**Computed values: distance to the site's neighbours, change in volume per atom and substitution energy of cadmium-doped crystals**

The table covers 15 cadmium-doped crystals. Its columns give the distance to the site's neighbours, change in volume per atom and substitution energy. Every value comes from a calculation with PET-OMat-S in UPET.

```
crystal      crystal structure                                                              defect  mean distance to neighbours (Å)  change in volume (%)  substitution energy (eV)
Al2NiAgRu                 I4mm                                          Cd-doped, cell of 25 atoms                            2.913                 0.948                       0.0
ZnAl2                    P-3m1                                          Cd-doped, cell of 24 atoms                            2.908                 2.039                       0.6
TiV3Al2C2                 P3m1                                          Cd-doped, cell of 32 atoms                            2.889                 1.441                       1.2
AlIn2Sb3                 I-4m2                                          Cd-doped, cell of 30 atoms                            2.855                 0.968                       0.3
AlGa2In2Sb5                R3m                                          Cd-doped, cell of 40 atoms                            2.817                 0.641                       0.4
TiSi                      Pnma                                          Cd-doped, cell of 32 atoms                            2.710                 2.179                       2.5
MoP2                    Cmc2_1                                          Cd-doped, cell of 36 atoms                            2.666                 2.389                       3.8
In3AsP2                   P3m1                                          Cd-doped, cell of 24 atoms                            2.617                -0.221                       0.7
AlGa3As2P2                  Cm                                          Cd-doped, cell of 32 atoms                            2.591                 1.320                       1.0
GaInAsP                   P3m1                                          Cd-doped, cell of 32 atoms                            2.586                -0.534                       0.5
Ga3InP4                    R3m  Cd-doped, +3% biaxial strain in the (0001) plane, cell of 32 atoms                            2.542                 0.606                       1.1
GaInP2                    P3m1                                          Cd-doped, cell of 36 atoms                            2.538                -0.183                       0.8
GaN                   wurtzite                                          Cd-doped, cell of 36 atoms                            2.208                 2.199                       3.1
AlN                   wurtzite                                          Cd-doped, cell of 36 atoms                            2.200                 3.153                       5.4
InGaZnO4                   R3m                                          Cd-doped, cell of 28 atoms                            2.181                 3.323                       3.5
```

The change in volume per atom tends to follow the substitution energy. It is mostly larger where the substitution energy is higher. Cd-doped In3AsP2 is an exception. Its substitution energy is higher than that of Cd-doped Al2NiAgRu, 0.7 eV against 0.0 eV. Yet its change in volume per atom is smaller, -0.221 % against 0.948 %.

The defects are neutral. Their energies are for atoms exchanged with the pure elements.